**The degree of spin polarisation near the Fermi level, density of states near the Fermi level and maximum atomic spin moment of elemental crystals**

Here we look at 6 elemental crystals. For each one, the table gives the degree of spin polarisation near the Fermi level, density of states near the Fermi level and maximum atomic spin moment as calculated with PBE using Elk.

```
crystal  structure  degree of spin polarisation (%)  DOS within 0.2 eV of the Fermi level (states/eV per atom)  max. spin moment of an atom (μB)
Ir             bcc                             12.9                                                      1.948                               0.4
Fe             bcc                             47.7                                                      0.966                               2.2
Co             hcp                             64.8                                                      0.887                               1.7
Ni             bcc                             69.4                                                      1.657                               0.6
Co             bcc                             79.8                                                      1.481                               1.8
Ni             hcp                             83.3                                                      2.059                               0.6
```

- One trend stands out: when the maximum atomic spin moment is larger, the density of states near the Fermi level is in most cases lower.
- Exceptions do occur, such as Fe compared with Co (hcp). With 2.2 μB against 1.7 μB, Fe has the larger maximum atomic spin moment, but its density of states near the Fermi level (0.966 states/eV per atom) is higher than that of Co (hcp) (0.887 states/eV per atom).
- The largest maximum atomic spin moment belongs to Fe, at 2.2 μB. At the other end sits Ir, whose maximum atomic spin moment of 0.4 μB is the smallest in the table.